Calculated density of states near the Fermi level and net spin moment per atom of films with (001) faces

Calculations with PBEsol in the unnamed plane-wave code gave the density of states near the Fermi level and net spin moment per atom of 8 films with (001) faces, which are collected in this table.

| crystal | crystal structure | film | DOS within 0.2 eV of the Fermi level (states/eV per atom) | net moment per atom (μB) |
|---|---|---|---|---|
| Mn2ZnS3(001) | Immm | 5.3 Å | 0.346 | 1.5 |
| Sr2FeO3(001) | Immm | 12.4 Å | 0.463 | 0.4 |
| AlFe4Si2(001) | – | 10 Å, Si at the surface | 0.580 | 1.2 |
| Fe2Ni(001) | I4/mmm | 22.2 Å | 0.845 | 1.8 |
| FeCo2(001) | Cmcm | 6.1 Å | 1.156 | 2.0 |
| Fe(001) | bcc | 12.7 Å | 1.178 | 2.3 |
| Co3Ni2Pt(001) | I4_1/amd | 10.5 Å | 1.285 | 1.2 |
| NiPd(001) | C2/m | 17.3 Å | 1.526 | 0.5 |

The largest net spin moment per atom in the table, 2.3 μB, was found for Fe(001). The smallest, 0.4 μB, was found for Sr2FeO3(001). No clear relation between the net spin moment per atom and the density of states near the Fermi level was seen in this table.